# Results for crystals of space group Fm-3m: volume per atom, shear modulus and elastic constant C12

The table lists volume per atom, shear modulus and elastic constant C12 for 10 crystals of space group Fm-3m, calculated with LDA in SIESTA.

| crystal | volume per atom (Å³) | shear modulus (GPa) | C12 (GPa) |
|---|---|---|---|
| AlCu3 | 11.5 | 55.19 | 192 |
| TiSnH6 | 13.1 | 14.30 | -3 |
| Li3In | 16.8 | 20.40 | 26 |
| Li3Bi | 17.7 | 27.04 | 26 |
| TiSnF6 | 18.6 | 15.64 | 20 |
| K2InAgCl6 | 25.7 | 7.89 | 23 |
| Na3Bi | 25.9 | 11.37 | 21 |
| TiSnCl6 | 32.3 | 10.22 | 8 |
| TiSnBr6 | 37.9 | 8.68 | 8 |
| Cs2CdPbI6 | 42.6 | 9.51 | 13 |

Of all entries, Cs2CdPbI6 has the largest volume per atom, at 42.6 Å³, and AlCu3 the smallest, at 11.5 Å³. Broadly, a crystal with a larger volume per atom has a lower shear modulus.

An exception: Li3Bi has the larger volume per atom (17.7 Å³ against 13.1 Å³ for TiSnH6) but a higher shear modulus (27.04 GPa against 14.30 GPa). The volume per atom grows steadily down the group (TiSnF6 18.6 Å³, TiSnCl6 32.3 Å³, TiSnBr6 37.9 Å³).